Table of band gaps for crystals that contain zinc

The table lists the band gaps of 9 crystals that contain zinc, as calculated with PBE+rVV10L in VASP. The crystal structures had been relaxed with r2SCAN before these calculations. The mean atomic mass column is obtained from the formula alone, not from the calculations.

```json
[
  {"crystal": "MgZnO2", "structure": "R-3m", "band gap (eV)": 2.248, "mean atomic mass (u)": 30},
  {"crystal": "Zn3AlInO6", "structure": "R3m", "band gap (eV)": 1.336, "mean atomic mass (u)": 39},
  {"crystal": "ZnCd5O6", "structure": "P-6m2", "band gap (eV)": 0.000, "mean atomic mass (u)": 60},
  {"crystal": "Zn3Sb2", "structure": "Pn-3m", "band gap (eV)": 0.000, "mean atomic mass (u)": 88},
  {"crystal": "ZnGeO2", "structure": "R-3m", "band gap (eV)": 0.393, "mean atomic mass (u)": 43},
  {"crystal": "ScZn3InO6", "structure": "R3m", "band gap (eV)": 1.323, "mean atomic mass (u)": 41},
  {"crystal": "Mg5ZnO6", "structure": "P-6m2", "band gap (eV)": 2.640, "mean atomic mass (u)": 24},
  {"crystal": "ZnSnO2", "structure": "R-3m", "band gap (eV)": 0.000, "mean atomic mass (u)": 54},
  {"crystal": "Ca5ZnO6", "structure": "P-6m2", "band gap (eV)": 2.270, "mean atomic mass (u)": 30}
]
```

Crystals with a higher mean atomic mass tend to have a smaller band gap.